Table of Fermi velocity and density of states near the Fermi level for elemental crystals

These are my optB88-vdW results from SIESTA 5.4.2 for 7 elemental crystals, listing the Fermi velocity and density of states near the Fermi level of each. The structures were relaxed beforehand with PBEsol, not with the method used for these values.

```
crystal        mean Fermi velocity (×10⁵ m/s)  DOS within 0.2 eV of the Fermi level (states/eV per atom)
Zr (hcp)                                 2.98                                                       1.02
Pd (P6_3/mmc)                            2.35                                                       2.14
Ge (P6_3/mmc)                           12.36                                                       0.45
Co (fcc)                                 3.73                                                       1.14
Al (P6_3/mmc)                           12.96                                                       0.41
Fe (bcc)                                 4.24                                                       0.93
In (P6_3/mmc)                           13.09                                                       0.41
```

In general, the density of states near the Fermi level goes down as the Fermi velocity goes up. Where the Fermi velocity is higher, the density of states near the Fermi level tends to be lower. One case that doesn't fit is Co compared with Zr. The Fermi velocity of Co is 3.73 ×10⁵ m/s and that of Zr is 2.98 ×10⁵ m/s, but the density of states near the Fermi level of Co (1.14 states/eV per atom) is higher than the 1.02 states/eV per atom of Zr.